Fermi velocity and density of states near the Fermi level computed for crystals that contain aluminium

For 6 crystals that contain aluminium, the Fermi velocity and density of states near the Fermi level were calculated at the LDA level using ABINIT 10.8.3. The results are collected in the following table. The geometries used here come from an earlier relaxation with PBEsol. The mean atomic mass column is derived from the formula of each crystal, not calculated.

```
crystal  structure  mean Fermi velocity (×10⁵ m/s)  DOS within 0.2 eV of the Fermi level (states/eV per atom)  mean atomic mass (u)
AlAuO2         R3m                             1.0                                                        0.8                 63.99
HfAl          Cmcm                             4.6                                                        0.6                102.74
Al2CoCu     P4/mmm                             4.4                                                        0.5                 44.11
Al3Cu         R-3m                            11.3                                                        0.3                 36.12
Al3Ag         R-3m                            11.1                                                        0.3                 47.20
Al2Cu       P4/mmm                            10.1                                                        0.3                 39.17
```

As a rule, though not without exception, a crystal with a higher Fermi velocity has a lower density of states near the Fermi level. Compare HfAl and Al2CoCu: the Fermi velocity is 4.6 ×10⁵ m/s for HfAl and 4.4 ×10⁵ m/s for Al2CoCu, so HfAl has the higher Fermi velocity. Its density of states near the Fermi level, however, is higher: 0.6 states/eV per atom against 0.5 states/eV per atom. The mean density of states near the Fermi level is 0.4 states/eV per atom over the 3 crystals that contain copper and 0.6 states/eV per atom over the rest.